# Debye temperature and longitudinal speed of sound of crystals of two elements from calculation

For this numerical experiment the Debye temperature and longitudinal speed of sound of 10 crystals of two elements were calculated with HISS, using the unnamed plane-wave code, and the results are collected in the following table.

\begin{tabular}{lrrr}
\hline
crystal & structure & elastic Debye temperature (K) & longitudinal speed of sound (km/s) \\
\hline
TaNb5 & F-43m & 296.7 & 5.3 \\
ScCo & CsCl type & 566.0 & 6.9 \\
ScCu & CsCl type & 391.9 & 5.5 \\
NiGe2 & fluorite & 309.1 & 4.9 \\
In2Rh & antifluorite & 234.8 & 4.2 \\
TaPd & R-3m & 249.9 & 4.4 \\
Al2Co & antifluorite & 478.8 & 6.9 \\
AlAg & WC type & 328.1 & 4.8 \\
Y2C & R-3m & 359.0 & 5.4 \\
MgS & wurtzite & 381.7 & 6.6 \\
\hline
\end{tabular}

The longitudinal speed of sound and the Debye temperature broadly rise together: crystals whose longitudinal speed of sound is higher usually also have a higher Debye temperature. One pair that departs from this trend is TaNb5 and AlAg. Although the longitudinal speed of sound of TaNb5 is higher (5.3 km/s compared with 4.8 km/s), its Debye temperature of 296.7 K is lower than the 328.1 K found for AlAg.